Data memo: elastic constant C13, elastic constant C33 and density of crystals that contain platinum

Below are calculated values of elastic constant C13, elastic constant C33 and density for 7 crystals that contain platinum. All calculations used SevenNet-0 in SevenNet.

```
crystal,C13 (GPa),C33 (GPa),density (g/cm³)
PdPt (P4/mmm),163.05,204.94,16.087
AlPtMo6 (P-4m2),153.00,435.75,10.612
Fe3Co2Pt (P4/mmm),119.22,209.67,10.920
PdPtSe2 (P-3m1),101.37,171.78,9.972
Sr2Pt3O8 (R-3m),87.57,151.12,7.733
Pd3PtTe4 (P-3m1),85.14,106.06,9.501
Na2PtC2 (P-3m1),-2.17,289.19,4.675
```

As a rule, the elastic constant C13 is higher for the crystals whose density is higher. The tendency does not hold for Fe3Co2Pt and AlPtMo6. Although Fe3Co2Pt has the higher density, 10.920 g/cm³ against 10.612 g/cm³, its elastic constant C13 of 119.22 GPa is lower than the 153.00 GPa of AlPtMo6. PdPt has the highest density in the table, 16.087 g/cm³, and Na2PtC2 the lowest, 4.675 g/cm³.